For 12 crystals of space group P3m1, we calculated bulk modulus, density, volume per atom and elastic constant C11 with PBE+D3(BJ) in VASP 6.6.1. The results are in the table.

| crystal | bulk modulus (GPa) | density (g/cm³) | volume per atom (Å³) | C11 (GPa) |
|---|---|---|---|---|
| Ca2I3Br | 14 | 3.99 | 37.5 | 32.2 |
| LaAlTe3 | 29 | 5.25 | 34.7 | 52.8 |
| Mg3Te2Se | 41 | 3.70 | 30.4 | 61.3 |
| HgPb2TeS2 | 27 | 7.40 | 30.2 | 63.6 |
| SnTeSe | 56 | 6.65 | 27.1 | 78.7 |
| Zn3Te2Se | 53 | 5.57 | 26.3 | 90.4 |
| ZrPI | 33 | 5.24 | 26.3 | 94.2 |
| Zr3HfP4I4 | 33 | 5.71 | 26.3 | 95.5 |
| HfSnSe3S | 36 | 6.49 | 24.1 | 118.1 |
| Zr2Se3S | 38 | 5.26 | 23.7 | 119.6 |
| AlGaSeS | 33 | 3.76 | 22.9 | 101.6 |
| NbWTeSe3 | 49 | 8.23 | 21.6 | 120.2 |

Across the table, the elastic constant C11 ranges from 32.2 GPa for Ca2I3Br to 120.2 GPa for NbWTeSe3. The volume per atom and the elastic constant C11 mostly run against each other: a larger volume per atom usually means a lower elastic constant C11. HfSnSe3S is an exception. Its volume per atom is larger than that of AlGaSeS (24.1 Å³ against 22.9 Å³), but its elastic constant C11 is higher (118.1 GPa against 101.6 GPa). The 7 crystals that contain selenium have a mean elastic constant C11 of 98.6 GPa. For the others, the mean is 67.7 GPa.